For this entry we calculated the band gaps of 7 crystals with the rutile structure, using PBE as implemented in Elk. The crystal structures were relaxed beforehand with LDA, not with the method used for these values. We list the mean atomic mass for reference only, since it comes from the formula and not from the calculations.

```
crystal  mean atomic mass (u)  band gap (eV)
MgH2                      8.8            3.8
CaH2                     14.0            2.7
SiO2                     20.0            5.7
CuH2                     21.9            0.0
SrH2                     29.9            2.4
CeO2                     57.4            2.3
HgH2                     67.5            1.3
```

Of all the entries, SiO2 has the largest band gap, at 5.7 eV, and CuH2 has the smallest, at 0.0 eV. On the whole, the band gap goes down as the mean atomic mass goes up. Expect some exceptions. For CeO2 and CuH2 the rule breaks down. The mean atomic mass is 57.4 u for CeO2 and 21.9 u for CuH2, while the band gap is 2.3 eV for CeO2 and 0.0 eV for CuH2, so the band gap of CeO2 is larger.